### Calculated band gap and elastic constant C33 of crystals of space group P6_3mc that contain selenium

For 7 crystals of space group P6_3mc that contain selenium, the table gives the band gap and elastic constant C33 obtained from PBEsol calculations in VASP.

| crystal | band gap (eV) | C33 (GPa) |
|---|---|---|
| CuSeCN | 1.82 | 188 |
| MgZnSe2 | 1.56 | 99 |
| ZnSe | 1.26 | 120 |
| Sc2SeSO | 0.35 | 167 |
| MgHgSe2 | 0.22 | 76 |
| HgCdSe2 | 0.00 | 82 |
| Hg2SeS | 0.00 | 88 |

In general, a larger band gap goes with a higher elastic constant C33 in this table. With a band gap of 1.56 eV, MgZnSe2 exceeds Sc2SeSO (0.35 eV) in this respect, yet the elastic constant C33 of MgZnSe2, 99 GPa, is lower than that of Sc2SeSO, 167 GPa. The 3 crystals that contain mercury have a mean band gap of 0.07 eV, the others one of 1.25 eV.